**Summary of distance to the site's neighbours and change in volume per atom for point defects in crystals that contain magnesium**

Calculated values of distance to the site's neighbours and change in volume per atom are given below for 14 point defects in crystals that contain magnesium. All were obtained with PET-OMat-S in UPET.

| crystal | crystal structure | defect | mean distance to neighbours (Å) | change in volume (%) |
|---|---|---|---|---|
| Mg3FeB8 | Cmmm | Zn-doped, cell of 24 atoms | 2.43 | -0.53 |
| Mg4TeS3 | Pm | Br-doped, cell of 32 atoms | 2.82 | -0.44 |
| KMgF3 | cubic perovskite | Al-doped, cell of 35 atoms | 1.86 | -0.29 |
| MgAl2 | Cmcm | Ni-doped, cell of 36 atoms | 3.01 | 0.02 |
| Mg3MnNi2 | Fd-3m | Zn-doped, cell of 24 atoms | 2.48 | 0.05 |
| Mg3B2O6 | Pnnm | Cu-doped, cell of 44 atoms | 2.14 | 0.12 |
| MgZn2O3 | Cmc2_1 | 4.17% N | 1.96 | 0.13 |
| MgZnTe2 | R3m | Ga-doped, cell of 32 atoms | 2.79 | 0.93 |
| MgZn3O4 | Pmm2 | 25% N | 2.02 | 1.14 |
| Mg4CdO5 | I-4m2 | 10% N | 2.06 | 1.35 |
| Rb2Mg2BiSb | P4mm | Na-doped, cell of 24 atoms | 3.12 | 1.44 |
| MgHgTeSe | R3m | 25% Tl | 2.93 | 2.31 |
| Mg3MoN4 | Pmn2_1 | As-doped, cell of 32 atoms | 2.47 | 4.79 |
| Mg2BiAsO6 | Cmcm | 8.33% P | 2.20 | 7.94 |

The change in volume per atom is largest for Mg2BiAsO6 with 8.33% P, with 7.94 %, and smallest for Zn-doped Mg3FeB8, with -0.53 %. The change in volume per atom and the distance to the site's neighbours do not appear to be related in any clear way here.